A table of effective electron mass and minimum direct gap for crystals that contain rubidium

Using PBE in FLEUR MaX-R8.1, we obtained the effective electron mass and minimum direct gap of 13 crystals that contain rubidium. The table shows them. The structures come from an earlier relaxation with PBEsol. Unlike the other columns, the mean atomic mass needs no calculation. The formula gives it.

| crystal | structure | mean atomic mass (u) | electron mass (mₑ) | minimum direct gap (eV) |
|---|---|---|---|---|
| RbBiS2 | R-3m | 90 | 0.245 | 1.774 |
| RbAu3Se2 | P-3m1 | 139 | 0.308 | 1.629 |
| RbAgCl2 | P4/mmm | 66 | 0.334 | 2.447 |
| CsRbO | half-Heusler | 78 | 0.344 | 2.303 |
| RbCl | rock salt | 60 | 0.426 | 5.056 |
| Rb2ClF | P4/mmm | 56 | 0.468 | 4.905 |
| RbH | rock salt | 43 | 0.473 | 2.891 |
| RbLuF4 | R-3m | 56 | 0.501 | 6.456 |
| Rb2KScF6 | Fm-3m | 37 | 0.527 | 6.662 |
| RbYS2 | R-3m | 60 | 0.544 | 2.931 |
| RbLiMgF4 | P4/mmm | 28 | 0.573 | 5.697 |
| RbLuAsI | R3m | 116 | 0.719 | 2.054 |
| Rb2PtCl4 | P4/mmm | 73 | 0.945 | 2.014 |

The minimum direct gap ranges from 1.629 eV for RbAu3Se2 to 6.662 eV for Rb2KScF6. A trend links the two properties. When the mean atomic mass is higher, the minimum direct gap is usually smaller.

RbCl and RbH go against this trend. The mean atomic mass of RbCl is higher (60 u against 43 u). Yet its minimum direct gap is larger: 5.056 eV against 2.891 eV. For the 4 crystals that contain fluorine, the minimum direct gap averages 5.930 eV. The remaining crystals average 2.567 eV.